The table lists the Debye temperature, mean nearest-neighbour distance and maximum zone-centre phonon frequency without LO shift of 10 crystals that contain phosphorus, calculated with PET-OMat-S in UPET.

```
crystal,structure,elastic Debye temperature (K),mean nearest-neighbour distance (Å),"max. phonon at Γ, no LO shift (cm⁻¹)"
In5Sb2As2P,R3m,211,2.6895,279.5
TaNb5P6,Amm2,534,2.5496,402.4
AlTlAsP,Pmn2_1,248,2.4983,391.9
Ga2In4As3P3,Cm,283,2.4891,324.9
AlIn2P3,I-4m2,345,2.4853,399.4
Al2InAs2P,I-4m2,339,2.4802,390.8
AlGa5Sb3P3,R3,288,2.4711,402.9
Mn2AlP,P2_1,573,2.2949,427.4
GaB5As3P3,P3m1,612,2.0544,749.9
AlB4P5,Cm,839,2.0133,741.2
```

A higher Debye temperature mostly goes with a higher maximum zone-centre phonon frequency without LO shift. The trend does not hold for AlIn2P3 and AlGa5Sb3P3. Although the Debye temperature of AlIn2P3 is higher (345 K versus 288 K), its maximum zone-centre phonon frequency without LO shift, 399.4 cm⁻¹, is lower than that of AlGa5Sb3P3, 402.9 cm⁻¹. At the extremes of Debye temperature lie AlB4P5, with 839 K, and In5Sb2As2P, with 211 K. The mean Debye temperature is 294 K among the 4 crystals that contain indium and 516 K among the others.